Let's start with the table. It holds the mean nearest-neighbour distance and elastic constant C13 of 8 crystals that contain nickel, all computed with MEAM in LAMMPS 22 Jul 2025.

```
crystal    structure  mean nearest-neighbour distance (Å)  C13 (GPa)
FeCoNi6         R-3m                               2.4141         83
TiAl2Ni3       P-3m1                               2.4735         90
Ni4Pd           R-3m                               2.5085        112
MnFe2Ni3      P4/mmm                               2.4953        115
Fe2CoNi2        R-3m                               2.5004        129
FeCo2Ni         P3m1                               2.4943        130
MnFe3Ni12     P4/mmm                               2.5087        138
Fe2Co3Ni3      P-4m2                               2.5147        159
```

If you scan the elastic constant C13 column, the top value belongs to Fe2Co3Ni3 with 159 GPa and the bottom value to FeCoNi6 with 83 GPa. The elastic constant C13 and the mean nearest-neighbour distance mostly go up together here. Where the elastic constant C13 is higher, the mean nearest-neighbour distance is usually larger too. Not every pair fits. For FeCo2Ni the elastic constant C13 is 130 GPa and for Ni4Pd it is 112 GPa, so FeCo2Ni is ahead there. Its mean nearest-neighbour distance, however, is smaller: 2.4943 Å for FeCo2Ni, 2.5085 Å for Ni4Pd.